Table of distance to the site's neighbours, change in volume per atom and density of states near the Fermi level for point defects in crystals that contain tellurium

The table lists distance to the site's neighbours, change in volume per atom and density of states near the Fermi level for 15 point defects in crystals that contain tellurium, calculated with PBE+D3(BJ) in VASP.

| crystal | crystal structure | defect | mean distance to neighbours (Å) | change in volume (%) | DOS within 0.4 eV of the Fermi level (states/eV per atom) |
|---|---|---|---|---|---|
| Hf2TeSe3 | P-3m1 | 16.7% N | 2.16 | -9.7 | 0.392 |
| Hf4Te3Se5 | Cm | 10% P | 2.54 | -2.1 | 0.215 |
| ZrTiTe3Se | Pm | 16.7% Sb | 2.89 | -2.0 | 0.461 |
| Hf3Te2Se4 | P-3m1 | As-doped, cell of 36 atoms | 2.62 | -0.9 | 0.216 |
| Hf4Te3Se3S2 | P3m1 | P-doped, cell of 36 atoms | 2.51 | -0.8 | 0.219 |
| HfTeSe | P3m1 | Cl-doped, cell of 27 atoms | 2.68 | -0.3 | 0.250 |
| VWTe2S2 | P-6m2 | Br-doped, cell of 24 atoms | 2.52 | -0.1 | 0.389 |
| MoTeS | P3m1 | 8.33% I | 2.74 | 0.2 | 0.177 |
| GaTe | P6_3/mmc | Cd-doped, cell of 32 atoms | 2.72 | 0.2 | 0.106 |
| HfPtTeSe3 | P3m1 | Y-doped, cell of 24 atoms | 2.81 | 0.4 | 0.168 |
| ZrTe2 | CdI2 type | 5.56% I, +1% biaxial strain in the (0001) plane | 2.97 | 0.7 | 0.357 |
| TaNbTe2Se2 | P-6m2 | 11.1% In | 2.77 | 1.0 | 0.647 |
| Pt3Te2Se3S | P3m1 | Bi-doped, cell of 36 atoms | 2.74 | 1.6 | 0.342 |
| InSbTe3 | R3m | 16.7% Br | 3.04 | 2.0 | 0.314 |
| MoTe2 | P2_1/m | 12.5% In | 2.97 | 2.5 | 0.414 |

Sorting by the distance to the site's neighbours gives no clear trend in the density of states near the Fermi level. The highest density of states near the Fermi level belongs to TaNbTe2Se2 with 11.1% In (0.647 states/eV per atom), the lowest to Cd-doped GaTe (0.106 states/eV per atom). The distance to the site's neighbours of Cd-doped GaTe (2.72 Å) is close to that of Bi-doped Pt3Te2Se3S (2.74 Å), while the densities of states near the Fermi level differ clearly (0.106 states/eV per atom and 0.342 states/eV per atom).